# Results for crystals of four elements: densities of states near the Fermi level

Calculations with r2SCAN in VASP 6.6.1 yield the densities of states near the Fermi level of 12 crystals of four elements, which the table collects. The crystal structures had been relaxed beforehand with PBEsol. The column of mean atomic mass follows from the chemical formula and was not calculated.

| crystal | structure | mean atomic mass (u) | DOS within 0.2 eV of the Fermi level (states/eV per atom) |
|---|---|---|---|
| HfTi2CN2 | P3m1 | 52.37 | 0.34 |
| ZrTaSi2Ge2 | C2 | 78.93 | 0.24 |
| Sr2CuTeO6 | Fm-3m | 46.24 | 0.16 |
| CoNiCuRu | I-4m2 | 70.56 | 1.27 |
| InCd2SbO2 | I4/mmm | 82.23 | 0.12 |
| Ti2NbMoN4 | P2/m | 42.58 | 0.43 |
| GaInSbAs | P3m1 | 95.31 | 0.08 |
| Ti3Ta2CuRh4 | P4mm | 98.07 | 0.96 |
| TaNb4C2N3 | P-6m2 | 61.86 | 0.41 |
| TaSnPbC | P3m1 | 129.72 | 0.59 |
| YZr2InN4 | Cmmm | 55.28 | 0.23 |
| La2TiBiO6 | P4/mmm | 63.07 | 0.46 |

The mean atomic mass does not follow the density of states near the Fermi level in any recognisable way within this table. Among the crystals, 3 contain copper. Their densities of states near the Fermi level average 0.80 states/eV per atom, those of the others 0.32 states/eV per atom. The density of states near the Fermi level ranges from 0.08 states/eV per atom for GaInSbAs to 1.27 states/eV per atom for CoNiCuRu.